## Worked example with crystals of space group Cm and their density and volume per atom

We calculated the density and volume per atom for 16 crystals of space group Cm and collected the results in the table below. The method was PET-OMat-S+D3(BJ), and the program was UPET 0.3.1. We did not calculate the mean atomic mass. It came straight from the formula of each crystal.

```
crystal	density (g/cm³)	mean atomic mass (u)	volume per atom (Å³)
ScAlO3	3.6	23.99	11.2
Mg3Zn5O8	4.5	32.99	12.0
Al4As3P	3.4	45.46	22.1
MgCdSn2O6	6.0	47.01	13.1
MgCd5SeS5	4.5	68.80	25.3
Zr2Hf2SeS7	5.2	70.23	22.6
WMo2Se3S3	7.0	78.76	18.7
AlIn3As4	5.2	83.89	27.0
Hf3SeS5	6.5	86.08	22.1
GaSb3Te2SeS3	5.6	86.54	25.7
W2SeS3	8.2	90.47	18.2
In4Te3S3	5.7	93.83	27.2
Sb4TeSe5	6.1	100.95	27.4
Bi2Sb2Te3SeS2	6.7	118.74	29.4
Bi4TeSe5	7.7	135.84	29.3
Bi5SbTe9	7.6	154.34	33.6
```

As a rule, a higher density went along with a higher mean atomic mass in this table. The rule was a tendency, and it had exceptions. The trend breaks for WMo2Se3S3 and In4Te3S3. Although the density of WMo2Se3S3 is higher (7.0 g/cm³, compared with 5.7 g/cm³ for In4Te3S3), the mean atomic mass of WMo2Se3S3 is lower (78.76 u, compared with 93.83 u). Each atom in In4Te3S3 took up 27.2 Å³, while each atom in WMo2Se3S3 took up 18.7 Å³. This difference in volume was why In4Te3S3 was the less dense crystal, even with its heavier atoms, because density is the mean atomic mass over the volume per atom. The tendency did not hold for MgCdSn2O6 and AlIn3As4 either. Although MgCdSn2O6 had a higher density (6.0 g/cm³, compared with 5.2 g/cm³ for AlIn3As4), its mean atomic mass (47.01 u) was lower than that of AlIn3As4 (83.89 u). Although the atoms of AlIn3As4 were heavier, it was the less dense of the two. The reason was that they took up more room: 27.0 Å³ per atom against 13.1 Å³ for MgCdSn2O6. Density is the mean atomic mass divided by the volume per atom, so the larger volume more than made up for the extra mass. The 3 crystals that contain aluminium had a mean density of 4.1 g/cm³. For the other crystals the mean was 6.3 g/cm³.